### Maximum atomic spin moment, gap between filled and empty levels and change in volume per atom of point defects in crystals that contain sulfur

The table below gives the maximum atomic spin moment, gap between filled and empty levels and change in volume per atom for 9 point defects in crystals that contain sulfur, all of them calculated with PBE in GPAW.

| crystal | crystal structure | defect | max. spin moment of an atom (μB) | gap between filled and empty levels (eV) | change in volume (%) |
|---|---|---|---|---|---|
| Rb2MnS2 | Ibam | 12.5% Ba | 4.003 | 0.0 | -2.68 |
| ZnS | wurtzite | 25% Fe | 3.231 | 0.0 | -0.86 |
| MnGa2S4 | I-4 | 10% Zn | 4.083 | 0.0 | -0.83 |
| MgZn5S6 | P3m1 | P-doped, cell of 36 atoms | 0.231 | 0.0 | 0.47 |
| AlGaS3 | C2/m | 16.7% Ge | 0.131 | 0.0 | 0.84 |
| Li4SeS | R-3m | 14.3% As | 0.239 | 0.4 | 1.61 |
| Ge2Se3S | C2 | Br-doped, +2% biaxial strain in the (100) plane, cell of 36 atoms | 0.075 | 0.1 | 1.78 |
| SiGeSe2S2 | C2 | Br-doped, cell of 36 atoms | 0.148 | 0.3 | 2.41 |
| Li2S | antifluorite | Cd-doped, cell of 48 atoms | 0.159 | 0.2 | 2.82 |

On the whole, the change in volume per atom falls as the maximum atomic spin moment rises: where the maximum atomic spin moment is larger, the change in volume per atom is mostly smaller. An exception is Cd-doped Li2S: its maximum atomic spin moment of 0.159 μB is larger than that of AlGaS3 with 16.7% Ge (0.131 μB), but its change in volume per atom is larger, 2.82 % compared with 0.84 %. Splitting the table, the 3 crystals that contain selenium average 0.154 μB in maximum atomic spin moment, while the others average 1.973 μB. At 4.083 μB, the maximum atomic spin moment of MnGa2S4 with 10% Zn is the largest in the table. The smallest maximum atomic spin moment, 0.075 μB, belongs to Br-doped Ge2Se3S.